Crystals of four elements: minimum direct gaps

The table lists the minimum direct gaps of 7 crystals of four elements, calculated with r2SCAN+D3(BJ)-ATM in the unnamed plane-wave code. These calculations use structures previously relaxed with r2SCAN. The mean atomic mass follows directly from each formula.

```
crystal             mean atomic mass (u)  minimum direct gap (eV)
Al3In3Sb5As (Pmm2)                    92                     0.78
AlInBAs3 (Cm)                         63                     0.81
AlGaIn2P4 (Cm)                        56                     1.66
BeAg2GeS4 (I-4)                       53                     1.96
AlInBP3 (Cm)                          41                     1.02
In2SiGeO7 (Cm)                        40                     3.19
KNa2AsO4 (I-42m)                      28                     4.64
```

In most cases, the crystals with the higher mean atomic mass have the smaller minimum direct gap. Compare AlGaIn2P4 with AlInBP3: mean atomic mass 56 u against 41 u, minimum direct gap 1.66 eV against 1.02 eV. The mean atomic mass of AlGaIn2P4 is higher, and still its minimum direct gap is larger. Of all entries, KNa2AsO4 has the largest minimum direct gap (4.64 eV) and Al3In3Sb5As the smallest (0.78 eV). For the 4 crystals that contain aluminium, the mean minimum direct gap is 1.07 eV. For the rest it is 3.26 eV.